## Overview of crystals that contain oxygen with calculated Debye temperature, volume per atom and Young's modulus

The table lists the Debye temperature, volume per atom and Young's modulus of 10 crystals that contain oxygen, calculated with SevenNet-0 in SevenNet 0.13.0. The calculations do not produce the mean atomic mass. It comes directly from the chemical formula.

| crystal | mean atomic mass (u) | elastic Debye temperature (K) | volume per atom (Å³) | Young's modulus (GPa) |
|---|---|---|---|---|
| Ba2RuSnO6 (Fm-3m) | 59.04 | 417 | 14.2 | 165.0 |
| V3AlO6 (R3) | 27.58 | 472 | 10.3 | 115.2 |
| Ca2SnPbO6 (P4/mmm) | 50.21 | 453 | 14.3 | 164.2 |
| Hf3WO8 (P1) | 70.61 | 378 | 11.7 | 174.3 |
| YNbO4 (P2/c) | 40.97 | 463 | 12.7 | 148.3 |
| Mg3Sc2Al3InO12 (Cm) | 26.22 | 606 | 11.2 | 169.2 |
| Al3InO6 (C2/m) | 29.18 | 612 | 11.1 | 188.7 |
| GaBiO3 (P6_3/mmc) | 65.34 | 324 | 13.8 | 115.3 |
| MgTiO3 (C2/m) | 24.03 | 559 | 11.9 | 128.8 |
| ZrHfNb2O8 (C222) | 48.63 | 305 | 14.0 | 77.4 |

The highest Debye temperature belongs to Al3InO6 (612 K), the lowest to ZrHfNb2O8 (305 K). Where the mean atomic mass is higher, the Debye temperature is mostly lower. The tendency does not hold between Ba2RuSnO6 and ZrHfNb2O8: the mean atomic mass is 59.04 u for Ba2RuSnO6 and 48.63 u for ZrHfNb2O8, but the Debye temperature is 417 K for Ba2RuSnO6 and 305 K for ZrHfNb2O8, so Ba2RuSnO6 has the higher Debye temperature. The 3 crystals that contain aluminium have a mean Debye temperature of 563 K, the others a mean of 414 K.